### Comparing effective hole mass and band gap across crystals that contain antimony

The table below lists the effective hole mass and band gap of 8 crystals that contain antimony, and every value in it was calculated with LDA in Elk. Before these calculations, the crystal structures had already been relaxed with a different method, PBEsol.

```
crystal	structure	hole mass (mₑ)	band gap (eV)
LiSbS2	R-3m	0.9	0.9
LiSbSe2	R-3m	0.7	0.5
Ca4SbPO	I4mm	0.3	1.0
ScPdSb	half-Heusler	0.3	0.3
KLi2Sb	Heusler	0.2	1.4
ScPtSb	half-Heusler	0.2	0.7
Al3Sb2As	I-4m2	0.2	0.8
Ca3SbN	Pm-3m	0.1	0.3
```

Sorting the table by band gap leaves the values of effective hole mass in no recognisable order, so the two appear unrelated in this set. If we sort the table by effective hole mass, LiSbS2 comes out on top with 0.9 mₑ, and Ca3SbN sits at the bottom with 0.1 mₑ.